The table lists distance to the site's neighbours and change in volume per atom for 6 point defects in crystals that contain ruthenium. We compute all values with GFN1-xTB in tblite 0.8.0.

```
crystal	crystal structure	defect	mean distance to neighbours (Å)	change in volume (%)
TiRu3O8	Cmmm	N-doped, cell of 24 atoms	1.8669	0.4
RhRu9	P-6m2	2.78% Pd	2.7431	0.4
Ru	fcc	Zn-doped, cell of 27 atoms	2.7933	1.1
Ru2O3	C2/c	4.17% F	2.2855	1.5
IrRu3O8	R-3	Cl-doped, cell of 24 atoms	2.2876	5.7
RuO2	Pa-3	Bi-doped, cell of 24 atoms	2.3580	6.7
```

For this set, knowing the change in volume per atom tells us little about the distance to the site's neighbours.